This section reports calculated maximum atomic spin moment and Fermi velocity for 9 crystals of two elements. All values come from SCAN+rVV10 calculations carried out in VASP.

```
crystal   structure  max. spin moment of an atom (μB)  mean Fermi velocity (×10⁵ m/s)
MnAg3    Cu3Au type                              4.31                            9.07
MnAu3    Cu3Au type                              4.33                            8.37
FePt         P4/mmm                              3.21                            5.74
MnPt3    Cu3Au type                              4.02                            4.87
CoPt         P4/mmm                              2.15                            4.85
FeO       rock salt                              3.68                            3.32
AlFe3         Fm-3m                              2.56                            2.88
NiO       CsCl type                              1.49                            2.10
FeSe      rock salt                              3.53                            1.91
```

The Fermi velocity and the maximum atomic spin moment broadly rise together: entries whose Fermi velocity is higher mostly have a maximum atomic spin moment that is larger too. One departure from the trend involves CoPt and FeSe. The Fermi velocity is 4.85 ×10⁵ m/s for CoPt and 1.91 ×10⁵ m/s for FeSe, whereas the maximum atomic spin moment is 2.15 μB and 3.53 μB respectively, so the maximum atomic spin moment of CoPt is smaller despite its higher Fermi velocity.

At 4.33 μB, the maximum atomic spin moment of MnAu3 exceeds that of every other entry, and at 1.49 μB, the maximum atomic spin moment of NiO is below all the rest. The maximum atomic spin moments of MnPt3 and CoPt, at 4.02 μB and 2.15 μB, are well apart, even though their Fermi velocities are nearly equal at 4.87 ×10⁵ m/s and 4.85 ×10⁵ m/s. The 3 crystals that contain manganese have a mean maximum atomic spin moment of 4.22 μB, against 2.77 μB for the rest.